# Data on crystals that contain calcium: minimum direct gap and effective electron mass

Calculations with LAK in VASP 6.6.1 provided the minimum direct gap and effective electron mass for the 10 crystals that contain calcium in the following table. All calculations use structures relaxed beforehand with PBE. The mean atomic mass is not a result of the calculations but follows directly from the formula.

| crystal | minimum direct gap (eV) | electron mass (mₑ) | mean atomic mass (u) |
|---|---|---|---|
| Ba2CaHf3O9 (Amm2) | 4.6 | 0.6 | 66 |
| Ca2HfSnO6 (Amm2) | 3.8 | 0.4 | 47 |
| Ca2ZrSnO6 (Amm2) | 3.7 | 0.5 | 39 |
| Ca3Ti2SnO9 (Amm2) | 3.6 | 1.1 | 32 |
| CaZr2PbO6 (P4/mmm) | 3.4 | 0.7 | 53 |
| CaSn2PbO6 (Amm2) | 3.2 | 0.3 | 58 |
| CaY2S4 (spinel) | 3.2 | 0.6 | 49 |
| Ba2CaSn3O9 (Amm2) | 2.0 | 0.2 | 54 |
| CaIn2Se4 (I-42m) | 1.7 | 0.2 | 84 |
| CaIn2AsP (P6_3mc) | 1.0 | 0.2 | 75 |

The minimum direct gap ranges from 1.0 eV for CaIn2AsP to 4.6 eV for Ba2CaHf3O9. There is a tendency for the effective electron mass to be larger where the minimum direct gap is larger. This does not hold for Ca2HfSnO6 and CaZr2PbO6. The minimum direct gap of Ca2HfSnO6 is larger (3.8 eV against 3.4 eV), while its effective electron mass is smaller (0.4 mₑ against 0.7 mₑ). Averaged over the 7 crystals that contain oxygen, the minimum direct gap is 3.5 eV, compared with 2.0 eV for the rest.